**Crystals that contain gallium: density and mean nearest-neighbour distance**

Below are calculated values of density and mean nearest-neighbour distance for 8 crystals that contain gallium. The calculations used PET-MAD-S 1.6 in UPET. The mean atomic mass needs no calculation. The formula fixes it.

| crystal | density (g/cm³) | mean nearest-neighbour distance (Å) | mean atomic mass (u) |
|---|---|---|---|
| ScGaO3 (R-3) | 5.07 | 1.9672 | 33 |
| YSc3GaN5 (Cm) | 5.11 | 2.1490 | 36 |
| Y3GaCdS7 (P6_3) | 4.36 | 2.5119 | 56 |
| Ga2AsN (C2/m) | 5.65 | 1.9812 | 57 |
| Al2Ga3InAs4P2 (P1) | 4.48 | 2.4172 | 62 |
| Ga4Sb2PN (R3m) | 5.33 | 2.3073 | 71 |
| Ga3InAs4 (I-42m) | 5.36 | 2.4802 | 78 |
| AlGa3Sb4 (R3m) | 5.17 | 2.6596 | 90 |

The mean nearest-neighbour distance is largest for AlGa3Sb4, with 2.6596 Å. It is smallest for ScGaO3, with 1.9672 Å. Where the mean atomic mass is higher, the mean nearest-neighbour distance is mostly larger too. Compare Ga4Sb2PN with Y3GaCdS7. The mean atomic mass of Ga4Sb2PN is higher, at 71 u versus 56 u. Its mean nearest-neighbour distance, at 2.3073 Å versus 2.5119 Å, is smaller all the same. Y3GaCdS7 and Ga2AsN have nearly the same mean atomic mass, at 56 u and 57 u. Their mean nearest-neighbour distance differs clearly, at 2.5119 Å and 1.9812 Å.